# Densities of states near the Fermi level for a set of crystals with the half-Heusler structure

Below are 6 crystals with the half-Heusler structure with their densities of states near the Fermi level. The values come from PBE calculations run in FLEUR MaX-R8.1. Relaxation of the structures was done earlier, using r2SCAN. The mean atomic mass is given for reference. It is derived from the formula, not computed.

```
crystal,DOS within 0.2 eV of the Fermi level (states/eV per atom),mean atomic mass (u)
MgAuSn,0.341,113
InCuAu,0.402,125
LuAuSn,0.074,164
InAgAu,0.400,140
InAuBi,0.612,174
LuPtBi,0.074,193
```

The mean atomic mass and the density of states near the Fermi level show no clear relation in this table. The 3 crystals that contain indium have a mean density of states near the Fermi level of 0.471 states/eV per atom. For the others, the mean is 0.163 states/eV per atom.